Table of films with (001) faces with band gap and electron affinity

Each row of the table is one of 9 films with (001) faces. The columns give the band gap and electron affinity. These are results of PBEsol calculations in GPAW 26.7.0.

```
crystal        crystal structure              film  band gap (eV)  electron affinity (eV)
GaAs(001)                   Pa-3            10.4 Å            0.5                   4.224
Pb2P2S7(001)                  C2            14.6 Å            1.7                   4.147
SiGe(001)                   C2/c  13.9 Å, H-capped            0.9                   3.820
Ta3N5(001)                  Cmcm            10.2 Å            1.2                   3.608
MgZnO2(001)             I4_1/amd            10.6 Å            1.4                   3.136
Mg3Zn2O5(001)               Immm            15.0 Å            1.3                   2.973
AgAsO2(001)                   C2            18.9 Å            2.2                   2.946
SrZrO3(001)                 Pnma            11.5 Å            3.8                   2.056
CaF2(001)                   Pnma            10.4 Å            6.6                   1.126
```

The largest electron affinity in the table belongs to GaAs(001), at 4.224 eV. The smallest belongs to CaF2(001), at 1.126 eV. Crystals with a larger electron affinity mostly have a smaller band gap. Not every pair follows the trend. For Pb2P2S7(001), the electron affinity is 4.147 eV and the band gap is 1.7 eV. For Ta3N5(001), they are 3.608 eV and 1.2 eV. So Pb2P2S7(001) has the larger electron affinity but the larger band gap.